### Calculated density of states near the Fermi level, mean nearest-neighbour distance and surface energy of films with (11-20) faces

The table below lists the density of states near the Fermi level, mean nearest-neighbour distance and surface energy of 9 films with (11-20) faces. All values were calculated with PBEsol using Quantum ESPRESSO 7.5.

```
crystal           crystal structure   film  DOS within 0.2 eV of the Fermi level (states/eV per atom)  mean nearest-neighbour distance (Å)  surface energy (J/m²)
NiGe(11-20)                    R-3m  7.0 Å                                                       0.64                                 2.40                   1.03
HfWN2(11-20)                  P-6m2  4.4 Å                                                       0.78                                 2.09                   2.82
Cu2AgSn(11-20)                P-6m2  4.1 Å                                                       0.36                                 2.49                   0.95
NbVCO(11-20)                    R3m  7.6 Å                                                       0.69                                 2.00                   2.67
MoB2(11-20)                    R-3m  7.5 Å                                                       0.44                                 1.89                   3.39
ZrNb3C2N2(11-20)               P3m1  7.7 Å                                                       0.61                                 2.11                   3.23
ZrTi2CN2(11-20)                P3m1  4.6 Å                                                       0.36                                 2.07                   3.20
Ti2C(11-20)                    R-3m  4.6 Å                                                       1.21                                 2.02                   3.16
ZnCoAsBr(11-20)                 R3m  3.5 Å                                                       0.60                                 2.34                   0.44
```

Of all the crystals listed, Cu2AgSn(11-20) has the largest mean nearest-neighbour distance, at 2.49 Å. The smallest mean nearest-neighbour distance belongs to MoB2(11-20), at 1.89 Å. If we compare the surface energy with the mean nearest-neighbour distance, we see a general tendency for a higher surface energy to come with a smaller mean nearest-neighbour distance. We should not read too much into this tendency. For ZrNb3C2N2(11-20) the surface energy is 3.23 J/m² and for NbVCO(11-20) it is 2.67 J/m², so ZrNb3C2N2(11-20) has the higher surface energy. Its mean nearest-neighbour distance, however, is larger, at 2.11 Å against 2.00 Å.